Calculated density of states near the Fermi level and defect formation energy of boron interstitials

The table below lists the density of states near the Fermi level and defect formation energy of 8 boron interstitials. All values were calculated with PBEsol in GPAW 26.7.0.

| crystal | crystal structure | defect | DOS within 0.4 eV of the Fermi level (states/eV per atom) | defect formation energy (eV) |
|---|---|---|---|---|
| NbC | I4/mmm | B interstitial, +1.6% biaxial strain in the (001) plane, cell of 33 atoms | 0.36 | 2.4 |
| Nb3C2I | P-3m1 | B interstitial, cell of 25 atoms | 0.42 | 2.0 |
| Li | fcc | B interstitial, cell of 37 atoms | 0.46 | 1.9 |
| ZrMo2 | cubic Laves | B interstitial, cell of 25 atoms | 0.67 | 1.3 |
| TaV4Mo | F-43m | B interstitial, cell of 25 atoms | 0.73 | 0.9 |
| CaIr2 | cubic Laves | B interstitial, cell of 25 atoms | 0.74 | 1.4 |
| La4Sb3 | I-43d | B interstitial, cell of 29 atoms | 0.80 | 1.5 |
| Ti | fcc | B interstitial, cell of 28 atoms | 1.48 | -0.5 |

As a general tendency, the defect formation energy and the density of states near the Fermi level move in opposite directions: crystals whose defect formation energy is higher usually have a lower density of states near the Fermi level. This does not hold for the B interstitial in La4Sb3 and the B interstitial in ZrMo2. Although the B interstitial in La4Sb3 has the higher defect formation energy of the two (1.5 eV against 1.3 eV), its density of states near the Fermi level is higher, at 0.80 states/eV per atom against 0.67 states/eV per atom.

Defect energies in this workflow are for neutral defects, where atoms are exchanged with the pure elements.